We calculated the Grüneisen parameter and maximum zone-centre phonon frequency without LO shift of 11 crystals that contain osmium with PET-OMAD-S, using UPET. The table collects the results.

```json
[
  {"crystal": "OsB2 (P6_3/mmc)", "Grüneisen parameter at 300 K": 1.3, "max. phonon at Γ, no LO shift (cm⁻¹)": 698.8},
  {"crystal": "LiOsO3 (R3c)", "Grüneisen parameter at 300 K": 1.1, "max. phonon at Γ, no LO shift (cm⁻¹)": 686.3},
  {"crystal": "OsS2 (Pnnm)", "Grüneisen parameter at 300 K": 1.4, "max. phonon at Γ, no LO shift (cm⁻¹)": 499.8},
  {"crystal": "OsSi (P2_13)", "Grüneisen parameter at 300 K": 1.0, "max. phonon at Γ, no LO shift (cm⁻¹)": 467.5},
  {"crystal": "Al2Os (I4/mmm)", "Grüneisen parameter at 300 K": 1.7, "max. phonon at Γ, no LO shift (cm⁻¹)": 446.9},
  {"crystal": "Nb3Os (Pm-3n)", "Grüneisen parameter at 300 K": 1.3, "max. phonon at Γ, no LO shift (cm⁻¹)": 288.0},
  {"crystal": "ScOs2 (P6_3/mmc)", "Grüneisen parameter at 300 K": 1.9, "max. phonon at Γ, no LO shift (cm⁻¹)": 259.5},
  {"crystal": "TiOs (CsCl type)", "Grüneisen parameter at 300 K": 1.9, "max. phonon at Γ, no LO shift (cm⁻¹)": 223.8},
  {"crystal": "OsTe2 (Pa-3)", "Grüneisen parameter at 300 K": 1.4, "max. phonon at Γ, no LO shift (cm⁻¹)": 200.8},
  {"crystal": "ZrOs (CsCl type)", "Grüneisen parameter at 300 K": 1.7, "max. phonon at Γ, no LO shift (cm⁻¹)": 177.4},
  {"crystal": "HfOs (CsCl type)", "Grüneisen parameter at 300 K": 1.8, "max. phonon at Γ, no LO shift (cm⁻¹)": 149.6}
]
```

The Grüneisen parameter does not change monotonically down the group: TiOs 1.9, ZrOs 1.7, HfOs 1.8. Crystals with a larger Grüneisen parameter mostly have a lower maximum zone-centre phonon frequency without LO shift. ZrOs and ScOs2 are one counterexample. The Grüneisen parameter of ScOs2 (1.9) is larger than that of ZrOs (1.7), but the maximum zone-centre phonon frequency without LO shift of ScOs2 (259.5 cm⁻¹) is higher than that of ZrOs (177.4 cm⁻¹).